Values of net spin moments per atom obtained for crystals of three elements

For 7 crystals of three elements, the net spin moments per atom were calculated with revPBE using SIESTA, and the results are given in the following table. The crystal structures had been relaxed with PBE before these calculations were made. The mean atomic mass did not come from the calculations. It was obtained directly from the formula of each crystal.

| crystal | net moment per atom (μB) | mean atomic mass (u) |
|---|---|---|
| MnFe6Co (I4/mmm) | 2.186 | 56 |
| FeCo2Ni (R3m) | 1.609 | 58 |
| MnNiGe (P6_3/mmc) | 1.039 | 62 |
| TiVO4 (Pmn2_1) | 0.167 | 27 |
| Fe4SbP (P4mm) | 0.001 | 63 |
| Fe4BiP (P4mm) | 0.000 | 77 |
| Mn2TeSe (P-6m2) | 0.000 | 79 |

The net spin moment per atom and the mean atomic mass generally moved in opposite directions: a larger net spin moment per atom mostly went with a lower mean atomic mass. Compared with TiVO4, FeCo2Ni had a larger net spin moment per atom, 1.609 μB against 0.167 μB, and yet a higher mean atomic mass, 58 u against 27 u, contrary to the tendency.